Using UPET 0.3.1 with PET-OMat-S, outward shift of the neighbours, defect formation energy and maximum shift of a host atom were calculated for 14 point defects in crystals that contain silicon. The table gives the results.

| crystal | crystal structure | defect | mean outward shift of neighbours (Å) | defect formation energy (eV) | max. shift of a host atom (Å) |
|---|---|---|---|---|---|
| Si5Ge2 | R3m | Si vacancy (site 1 of 10), cell of 41 atoms | -0.24 | 2.75 | 0.26 |
| Si3Ge | P3m1 | Si vacancy (next to 1 Ge and 3 Si), cell of 71 atoms | -0.21 | 3.34 | 0.34 |
| SrAuSi3 | I4mm | Si vacancy (5-fold site), +0.75% biaxial strain in the (001) plane, cell of 24 atoms | -0.22 | 1.21 | 0.39 |
| Si7Ge4Sn | Cm | Sn-on-Si antisite (site 7 of 7), cell of 24 atoms | 0.15 | 0.37 | 0.18 |
| Si3N4 | P6_3/m | N-on-Si antisite, cell of 28 atoms | -0.01 | 7.03 | 0.24 |
| HfV2Si | Heusler | V vacancy, cell of 31 atoms | -0.08 | 0.33 | 0.25 |
| TiPtSi | Pnma | Pt-on-Si antisite, cell of 24 atoms | 0.03 | 1.41 | 0.23 |
| SiO2 | C2 | Si vacancy (site 1 of 3), cell of 23 atoms | -0.02 | 15.41 | 0.67 |
| SiGe3 | P-4m2 | Ge vacancy (next to 2 Ge and 2 Si), cell of 31 atoms | -0.33 | 2.91 | 0.44 |
| WMoSi4 | Cmmm | Si-on-Mo antisite, cell of 36 atoms | 0.05 | 4.78 | 0.06 |
| YbSi | Cmcm | Yb vacancy, cell of 31 atoms | 0.00 | 3.12 | 0.08 |
| Si2GeN4 | Cc | Ge-on-Si antisite (site 1 of 2), cell of 28 atoms | 0.09 | 2.27 | 0.10 |
| Ti3WSi4 | Pmm2 | Si-on-Ti antisite (site 3 of 3), −0.5% biaxial strain in the (001) plane, cell of 32 atoms | -0.02 | 2.11 | 0.18 |
| Si5Ge3 | Amm2 | Si vacancy (site 2 of 4), cell of 31 atoms | -0.28 | 2.90 | 0.32 |

Between the Ge vacancy in SiGe3 (-0.33 Å) and the Sn-on-Si antisite in Si7Ge4Sn (0.15 Å) lies the whole spread of outward shift of the neighbours in this table. Sorting by outward shift of the neighbours puts the crystals roughly, but not strictly, in order of falling maximum shift of a host atom. Compare the Si vacancy in SiO2 with the Si vacancy in Si5Ge2. The outward shift of the neighbours of the Si vacancy in SiO2 is -0.02 Å, that of the Si vacancy in Si5Ge2 -0.24 Å, and yet the maximum shift of a host atom of the Si vacancy in SiO2 (0.67 Å) is larger than that of the Si vacancy in Si5Ge2 (0.26 Å).

The defects are neutral. Their energies are for atoms exchanged with the pure elements.